Calculated maximum zone-centre phonon frequency without LO shift, minimum optical phonon frequency and density of crystals that contain silicon

The following values of maximum zone-centre phonon frequency without LO shift, minimum optical phonon frequency and density were calculated for 16 crystals that contain silicon with PET-OMAD-S, using UPET. The mean atomic mass is not a calculated result but follows from the formula.

```
crystal       structure  mean atomic mass (u)  max. phonon at Γ, no LO shift (cm⁻¹)  min. optical phonon at Γ (cm⁻¹)  density (g/cm³)
Si3Ge             P-6m2                  39.2                                   489                            59.12            3.163
SiC            wurtzite                  20.0                                   839                           256.73            3.215
Ti3SiS8            R-3m                  35.7                                   400                            72.78            3.220
SrSi               Cmcm                  57.9                                   355                           103.82            3.594
SiO2               Pa-3                  20.0                                   806                           324.37            4.514
ZrSiO4         I4_1/amd                  30.6                                   986                           136.97            4.652
HfSi5N8             I-4                  30.8                                   949                            80.32            4.866
ZrSi2            I4/mmm                  49.1                                   292                           183.24            5.060
HfV2Si6            C222                  49.9                                   418                           120.87            6.083
Zr2SiGe            Immm                  70.8                                   328                            96.83            6.513
HfSiGeN4     I2_12_12_1                  47.9                                   857                           -25.81            7.207
ZrTaSiGe           Pmm2                  93.2                                   370                            54.01            9.033
LaRu3SiSb         P-6m2                  98.7                                   385                            50.63            9.095
ZrPtSi     half-Heusler                 104.8                                   269                           211.16            9.316
AuPdSiSb           P3m1                 113.3                                   217                            51.29            9.877
NbPtSi2            Pmmm                  86.0                                   349                            47.37           10.004
```

Of the crystals listed, ZrSiO4 has the highest maximum zone-centre phonon frequency without LO shift (986 cm⁻¹) and AuPdSiSb the lowest maximum zone-centre phonon frequency without LO shift (217 cm⁻¹). In most cases, a higher mean atomic mass goes with a lower maximum zone-centre phonon frequency without LO shift. The tendency does not hold for LaRu3SiSb and ZrSi2. Although LaRu3SiSb has the higher mean atomic mass, 98.7 u compared with 49.1 u, its maximum zone-centre phonon frequency without LO shift of 385 cm⁻¹ is higher than the 292 cm⁻¹ of ZrSi2. Crystals that contain hafnium, 3 in number, average a maximum zone-centre phonon frequency without LO shift of 741 cm⁻¹. The rest average 468 cm⁻¹.

The phonon frequencies are tabulated with imaginary values given as negative numbers. Any negative entry therefore marks the structure as not stable in this form.